Calculations with PBEsol, performed in CP2K, provide the band gaps of the 16 crystals that contain zirconium shown below. The crystal structures were relaxed beforehand with r2SCAN. As a quantity determined by the formula, the mean atomic mass is not among the calculated results. Calculations with PBEsol generally underestimate band gaps compared with measurement.

```
crystal     structure  band gap (eV)  mean atomic mass (u)
BaSrZrTiO6   P4_2/mmc            2.3                 46.00
Zr3Ge3N8         R-3m            0.0                 43.12
Zr3HfO8          R-3m            3.4                 48.35
Zr2TaGe6         C222            0.0                 88.80
Zr3WSi2          Fmm2            0.0                 85.61
ZrSiO4          P-6m2            4.9                 30.55
ZrHfTi2O8        Pmmm            1.9                 41.12
KScZr2O6         Amm2            3.3                 36.25
ZrPtRuSi2       I-4m2            0.0                 88.71
ZrO2         P4_2/mnm            3.5                 41.07
Ba2ZrTiO6       Fm-3m            2.3                 50.97
Zr4AgAu        P4/mmm            0.0                111.62
Zr2HfGeO8        Amm2            2.6                 46.80
Zr3N2O3          Cmcm            2.8                 43.71
ZrCo2Si2       I4/mmm            0.0                 53.05
BaCaZr2O6       Fm-3m            3.1                 45.59
```

Crystals with a larger band gap generally have a lower mean atomic mass. The tendency does not hold for Zr3HfO8 and ZrHfTi2O8: Zr3HfO8 has the larger band gap of the two, 3.4 eV against 1.9 eV, but its mean atomic mass, 48.35 u, is higher than that of ZrHfTi2O8, 41.12 u. Averaged over the 10 crystals that contain oxygen, the band gap is 3.0 eV. The remaining crystals give a mean of 0.0 eV.